**Crystals of space group P4/mbm that contain boron: density and lattice parameter c**

Using UPET with PET-OMat-S, the density and lattice parameter c were calculated for 9 crystals of space group P4/mbm that contain boron. The table below shows what came out. The mean atomic mass is given for reference. It follows from the formula and is not something the calculations produce.

\begin{tabular}{lrrr}
\hline
crystal & density (g/cm³) & c (Å) & mean atomic mass (u) \\
\hline
LuB2C2 & 7.529 & 3.44 & 44.12 \\
Ti2CrB2 & 5.248 & 3.15 & 33.87 \\
Ta2CrB2 & 12.673 & 3.24 & 87.10 \\
Nb3B2 & 7.747 & 3.31 & 60.07 \\
Nb2CrB2 & 7.438 & 3.26 & 51.89 \\
Mg2CoIr5B2 & 13.982 & 2.90 & 109.03 \\
V3B2 & 5.854 & 3.01 & 34.89 \\
Ta3B2 & 14.729 & 3.30 & 112.89 \\
Ta2NbB2 & 12.386 & 3.31 & 95.29 \\
\hline
\end{tabular}

The lattice parameter c spans a range from 2.90 Å for Mg2CoIr5B2 up to 3.44 Å for LuB2C2. These are the smallest and largest values in the table. It is natural to ask whether the density and the lattice parameter c are linked. For the crystals in this table, there is no clear sign that they are.